The table below lists the calculated density, mean nearest-neighbour distance and formation energy of 15 crystals that contain tellurium. All values were obtained with r2SCAN in VASP 6.6.1.

| crystal | density (g/cm³) | mean nearest-neighbour distance (Å) | formation energy (eV/atom) |
|---|---|---|---|
| BaNaLaTeO6 (F-43m) | 6.4 | 2.1324 | -2.482 |
| BeTe (zinc blende) | 5.0 | 2.4520 | -0.466 |
| Cu2Pt2TeS3 (I4/mmm) | 9.2 | 2.5095 | -0.050 |
| Zn2PbTe2Se (Cm) | 6.0 | 2.6379 | -0.489 |
| CdHgTeS (Pmm2) | 6.5 | 2.6494 | -0.397 |
| Hg5TeSe4 (I-4m2) | 7.8 | 2.7034 | -0.224 |
| Cd2TeSe (C2) | 5.6 | 2.7111 | -0.646 |
| ZnHg3Te4 (P-43m) | 7.3 | 2.7343 | -0.280 |
| PdPtTe4 (Pca2_1) | 9.1 | 2.7375 | -0.290 |
| Hg4Te3Se (Cm) | 7.7 | 2.7715 | -0.190 |
| GaInTe2 (I4/mcm) | 5.9 | 2.8379 | -0.359 |
| HgCdTe2 (Pmc2_1) | 6.7 | 2.8408 | -0.370 |
| HfTiTe4 (P-4m2) | 7.1 | 2.8450 | -0.497 |
| Ag3BiTe4 (C2/m) | 7.8 | 2.8606 | -0.096 |
| AgSbTeSe (R3m) | 7.0 | 2.9177 | -0.151 |

Of all entries, BaNaLaTeO6 shows the lowest formation energy, -2.482 eV/atom, and Cu2Pt2TeS3 the highest, -0.050 eV/atom. The formation energy and the density tend to rise together: a higher formation energy usually comes with a higher density. Against this trend, GaInTe2 has a higher formation energy than HfTiTe4 (-0.359 eV/atom versus -0.497 eV/atom), and still the density of GaInTe2 is lower: 5.9 g/cm³ against 7.1 g/cm³. The comparison of BeTe with BaNaLaTeO6 also runs against the tendency. Although the formation energy of BeTe is higher (-0.466 eV/atom against -2.482 eV/atom), its density of 5.0 g/cm³ is lower than the 6.4 g/cm³ found for BaNaLaTeO6.